## Energy above the bulk and minimum direct gap for a set of sheets that contain arsenic

The table lists energy above the bulk and minimum direct gap for 13 sheets that contain arsenic. All values were calculated with rev-vdW-DF2 in VASP.

```
crystal                form  energy above the bulk (J/m²)  minimum direct gap (eV)
TiZnAs2S8          2 layers                         0.298                     0.31
As5P           single layer                         0.517                     0.44
SnAsSe3        single layer                         0.247                     0.74
BAs            single layer                         0.313                     0.78
TiAsI          single layer                         0.407                     0.84
Ti2Tl2AsPSe10  single layer                         0.293                     1.01
As4Te3S3       single layer                         0.416                     1.09
GeAs           single layer                         0.410                     1.44
AsN                2 layers                         0.386                     1.76
Tl3As5O9       single layer                         0.810                     2.00
As3H5O10           2 layers                         0.599                     3.17
SbAsO4         single layer                         0.446                     3.46
AsPO4          single layer                         0.842                     4.32
```

The largest minimum direct gap in the table belongs to AsPO4, at 4.32 eV, and the smallest to TiZnAs2S8, at 0.31 eV. On the whole, energy above the bulk follows minimum direct gap: where the minimum direct gap is larger, the energy above the bulk tends to be higher. Compare AsN with As5P. AsN has the larger minimum direct gap, 1.76 eV against 0.44 eV, and still its energy above the bulk of 0.386 J/m² is lower than the 0.517 J/m² of As5P. The mean minimum direct gap is 3.24 eV among the 4 crystals that contain oxygen and 0.93 eV among the others.